Calculations with PET-OMat-S in UPET gave the Young's modulus, density and bulk modulus of 15 crystals that contain silicon. These values are collected in the table. The mean atomic mass is not a calculated result. It follows from the formula.

```
crystal,Young's modulus (GPa),density (g/cm³),mean atomic mass (u),bulk modulus (GPa)
TiSiO4 (Cmmm),358.46,4.1,23.3,239.69
Be2SiGeAs4 (I-4),126.68,4.4,52.3,71.75
SiGeSn2 (Imm2),77.93,4.8,84.5,49.49
HfTi7Si8 (Pm),227.67,5.0,46.1,145.38
Si5Ge2PbC4 (Pmm2),177.84,5.0,45.1,123.26
HfSiGe4N8 (C2/m),348.20,6.8,43.5,201.71
ZrCo6Si5Ge (P6mm),299.95,6.9,50.6,194.35
Si3Pb5C4 (Pm),38.05,7.0,97.4,35.65
TmFe2SiGe (I4mm),169.25,8.3,76.3,132.56
HfNbSiC (P4/mmm),201.25,8.6,77.9,159.30
TaW2Si6 (Fmmm),356.10,9.4,79.7,201.25
Ru3Mo3SiGe2 (P-6),211.15,9.6,84.9,225.47
Pd6Pt2SiGe7 (Cm),123.11,9.8,97.8,129.46
HfCoPtSi2 (Cmme),207.54,11.1,97.7,183.30
PtIrSiGe (Pmn2_1),213.30,13.0,122.0,180.42
```

Crystals with a higher bulk modulus mostly have a higher Young's modulus as well. Ru3Mo3SiGe2 and ZrCo6Si5Ge break the tendency. With 225.47 GPa, the bulk modulus of Ru3Mo3SiGe2 is higher than the 194.35 GPa of ZrCo6Si5Ge. Its Young's modulus, 211.15 GPa, is lower than the 299.95 GPa of ZrCo6Si5Ge. Another counterexample is HfCoPtSi2 compared with HfTi7Si8. HfCoPtSi2 has the higher bulk modulus (183.30 GPa vs. 145.38 GPa). Its Young's modulus is lower (207.54 GPa vs. 227.67 GPa). Calculations of this kind do not show whether all these crystals can be made. Some exist only on paper.